# Crystals of four elements compared by band gap and effective hole mass

For 12 crystals of four elements, the band gap and effective hole mass were calculated with PBE+D4, using CP2K, and the results are collected in the following table. Relaxation of the crystal structures was carried out in advance with PBEsol. The mean atomic mass given in the table is not a result of the calculations but follows directly from the formula.

| crystal | structure | band gap (eV) | mean atomic mass (u) | hole mass (mₑ) |
|---|---|---|---|---|
| Mg2AlTlBr8 | Cmmm | 0.9 | 76.60 | 0.53 |
| Zn4TeSe2S | Pm | 0.8 | 72.39 | 0.24 |
| Al4BSb3As2 | Cm | 0.6 | 63.39 | 0.19 |
| AlInAsP | I2_12_12_1 | 1.3 | 61.92 | 0.30 |
| Al4BSbAs4 | Imm2 | 1.0 | 54.02 | 0.22 |
| Al3InAs2P2 | Fmm2 | 1.3 | 50.94 | 0.25 |
| Cs2BrClO6 | Cm | 4.0 | 47.72 | 2.81 |
| LaLuAl2O6 | I-42m | 3.8 | 46.38 | 1.05 |
| Mg3Zn5SeS7 | P3m1 | 1.7 | 43.95 | 0.45 |
| GaIn3C6N12 | R3 | 2.1 | 29.74 | 1.97 |
| GaInC3N6 | R3c | 2.1 | 27.69 | 1.92 |
| KNaH2O2 | Pm | 2.9 | 16.02 | 1.67 |

Crystals with a larger band gap tend, on the whole, to have a larger effective hole mass as well. Al3InAs2P2 departs from this tendency. Its band gap is larger than that of Mg2AlTlBr8 (1.3 eV against 0.9 eV), yet its effective hole mass is smaller (0.25 mₑ against 0.53 mₑ).

The effective hole mass ranges from 0.19 mₑ for Al4BSb3As2 to 2.81 mₑ for Cs2BrClO6. The mean effective hole mass is 1.84 mₑ among the 3 crystals that contain oxygen and 0.67 mₑ among those that do not.

Measured band gaps are usually larger than those obtained with PBE+D4.